### Calculated lattice parameter a, formation energy and band gap of crystals of space group Pmn2_1 that contain chlorine

Here we list 9 crystals of space group Pmn2_1 that contain chlorine together with their lattice parameter a, formation energy and band gap. The values are results of PBE+D3(BJ) calculations that we run in VASP 6.6.1.

| crystal | a (Å) | formation energy (eV/atom) | band gap (eV) |
|---|---|---|---|
| Bi2IClO2 | 3.89 | −1.170 | 2.1 |
| Bi2S2BrCl | 4.02 | −0.759 | 1.9 |
| Bi2S2ICl | 4.08 | −0.706 | 1.7 |
| Bi2Se2ICl | 4.13 | −0.636 | 1.4 |
| CuSbCl2F2 | 3.65 | −1.237 | 1.0 |
| Al2PCl | 3.63 | −0.572 | 0.7 |
| InAuPCl | 4.09 | −0.185 | 0.0 |
| InAuAsCl | 4.05 | −0.176 | 0.0 |
| InAuSbCl | 3.38 | −0.215 | 0.0 |

As a rule, where the formation energy is higher, the band gap is smaller. Compare Bi2S2BrCl with CuSbCl2F2: Bi2S2BrCl has the higher formation energy, −0.759 eV/atom against −1.237 eV/atom, while its band gap of 1.9 eV is larger than the 1.0 eV of CuSbCl2F2. Averaging the band gap gives 0.0 eV over the 3 crystals that contain indium and 1.5 eV over the others.